# Band gaps for a set of crystals that contain indium

Using VASP 6.6.1 at the r2SCAN level, we obtained the band gaps of 14 crystals that contain indium, as listed below. Prior to these calculations, all structures were relaxed with PBE+D3(BJ). Mean atomic masses were taken from the formulas and are not results of the calculations.

```json
[
  {"crystal": "GaInTeS", "structure": "P-6m2", "band gap (eV)": 0.0, "mean atomic mass (u)": 86.05},
  {"crystal": "InSbTe3", "structure": "P-1", "band gap (eV)": 0.0, "mean atomic mass (u)": 123.88},
  {"crystal": "InB3P2N2", "structure": "P3m1", "band gap (eV)": 0.0, "mean atomic mass (u)": 29.65},
  {"crystal": "ScIn2AsP2", "structure": "P-6m2", "band gap (eV)": 0.0, "mean atomic mass (u)": 68.58},
  {"crystal": "InBiO2", "structure": "P4mm", "band gap (eV)": 0.2, "mean atomic mass (u)": 88.95},
  {"crystal": "InSbTe2S", "structure": "R3m", "band gap (eV)": 0.4, "mean atomic mass (u)": 104.77},
  {"crystal": "InSbPN", "structure": "P3m1", "band gap (eV)": 0.4, "mean atomic mass (u)": 70.39},
  {"crystal": "InTe", "structure": "R3m", "band gap (eV)": 0.5, "mean atomic mass (u)": 121.21},
  {"crystal": "GaIn3Se4", "structure": "Cm", "band gap (eV)": 0.7, "mean atomic mass (u)": 91.26},
  {"crystal": "GaInTeSe", "structure": "R3m", "band gap (eV)": 0.8, "mean atomic mass (u)": 97.78},
  {"crystal": "GaIn3Se2S2", "structure": "P3m1", "band gap (eV)": 0.9, "mean atomic mass (u)": 79.53},
  {"crystal": "InS", "structure": "R3m", "band gap (eV)": 1.1, "mean atomic mass (u)": 73.44},
  {"crystal": "AlGa2InS4", "structure": "P3m1", "band gap (eV)": 1.3, "mean atomic mass (u)": 51.19},
  {"crystal": "AlGaIn4Se3S3", "structure": "Cm", "band gap (eV)": 1.7, "mean atomic mass (u)": 74.09}
]
```

For the 4 entries that contain selenium, the mean band gap is 1.0 eV, against 0.4 eV for the others. For these crystals, knowing the band gap gives little indication of the mean atomic mass.